Calculated mean nearest-neighbour distance and band gap of crystals that contain zinc

For 7 crystals that contain zinc, the table lists mean nearest-neighbour distance and band gap as calculated at the r2SCAN level in the unnamed code.

```
crystal      structure  mean nearest-neighbour distance (Å)  band gap (eV)
Zn2AlAgS2O2       Fmm2                                2.042          0.609
Lu2Zn17           R-3m                                2.577          0.000
Mg2ZnIn           Imm2                                2.880          0.000
BaZnAsF         P4/nmm                                2.607          0.588
Zn5CdO6             Cm                                1.982          0.895
ZnIn2S4         spinel                                2.446          1.879
Mg5Zn3            Amm2                                2.899          0.000
```

Mg5Zn3 has the largest mean nearest-neighbour distance in the table, at 2.899 Å, and Zn5CdO6 the smallest, at 1.982 Å. As a rule, a larger mean nearest-neighbour distance goes with a smaller band gap here, with some exceptions. BaZnAsF and Lu2Zn17 go against this: BaZnAsF has the larger mean nearest-neighbour distance of the two (2.607 Å against 2.577 Å), yet its band gap is larger (0.588 eV against 0.000 eV).